Crystals that contain titanium: volume per atom and density

We calculated the volume per atom and density of 8 crystals that contain titanium with LDA+U, using SIESTA. The table collects the results. The mean atomic mass is not a calculated result. It follows from the formula.

```
crystal             volume per atom (Å³)  density (g/cm³)  mean atomic mass (u)
Ba2HfTiO6 (P4/mmm)                 13.26              7.5                    60
Ca3TiO5 (I4/mcm)                   12.38              3.7                    28
Zr2TiPb3O9 (Pm)                    13.48              8.2                    66
Ca2ZrTiO6 (P4/mmm)                 12.39              4.2                    32
Ti2SnPbO6 (P4/mmm)                 11.92              7.2                    52
Rb2NaTi2AgO6 (C2)                  14.47              4.7                    41
ZrTi3O8 (Immm)                     10.86              4.6                    30
Ti2CO2 (I-4m2)                     12.13              3.8                    28
```

Crystals with a higher mean atomic mass mostly have a higher density too. Compare Ca2ZrTiO6 and ZrTi3O8. The mean atomic mass of Ca2ZrTiO6 is higher, 32 u against 30 u, but its density is lower: 4.2 g/cm³ against 4.6 g/cm³. Heavier atoms would raise the density of Ca2ZrTiO6, but they are spread out more, 12.39 Å³ per atom against 10.86 Å³ for ZrTi3O8. Since density is mean atomic mass over volume per atom, Ca2ZrTiO6 ends up the less dense crystal. The density ranges from 3.7 g/cm³ for Ca3TiO5 up to 8.2 g/cm³ for Zr2TiPb3O9.